For 19 crystals of space group Cm, mean nearest-neighbour distance and density were calculated with PBEsol in VASP, and the table gives the results. The mean atomic mass column follows directly from each formula.

```
crystal       mean nearest-neighbour distance (Å)  mean atomic mass (u)  density (g/cm³)
In4Sb3As                                    2.731                 112.4             5.66
AlIn3Sb2P2                                  2.555                  84.6             4.97
ZnCd3Se4                                    2.541                  89.8             5.59
Ta2AsP                                      2.540                 116.9            11.94
MgZnCd2Se4                                  2.527                  78.8             4.98
TaNb2P3                                     2.515                  76.6             8.20
YAl2Ga2InAs6                                2.489                  70.6             4.64
CoNiRu                                      2.484                  72.9            10.56
Ga4InP5                                     2.369                  54.9             4.33
In3AsPN                                     2.338                  77.4             5.69
Ta3Nb2C5                                    2.252                  78.9            11.55
Sc2AlIn2N5                                  2.173                  41.7             6.17
Al2Ga3Sb3N2                                 2.163                  65.6             5.52
Si5GeSn2C2                                  2.090                  47.4             4.31
Ta2BiPS4O4                                  2.052                  66.2             5.81
Ga6PN5                                      1.982                  43.3             5.70
Mg2Zn5O7                                    1.970                  34.8             4.88
AlGa3In2N6                                  1.959                  45.8             6.09
Y2VGaO7                                     1.844                  37.3             4.34
```

Of all entries, In4Sb3As has the largest mean nearest-neighbour distance (2.731 Å) and Y2VGaO7 the smallest (1.844 Å). Mean nearest-neighbour distance and mean atomic mass tend to rise together in this table. The tendency fails for YAl2Ga2InAs6 and Ta3Nb2C5: mean nearest-neighbour distance 2.489 Å against 2.252 Å, mean atomic mass 70.6 u against 78.9 u. The crystal with the larger mean nearest-neighbour distance, YAl2Ga2InAs6, has the lower mean atomic mass. Sc2AlIn2N5 and Ta2BiPS4O4 are also an exception: Sc2AlIn2N5 has the larger mean nearest-neighbour distance (2.173 Å against 2.052 Å), yet its mean atomic mass is lower (41.7 u against 66.2 u).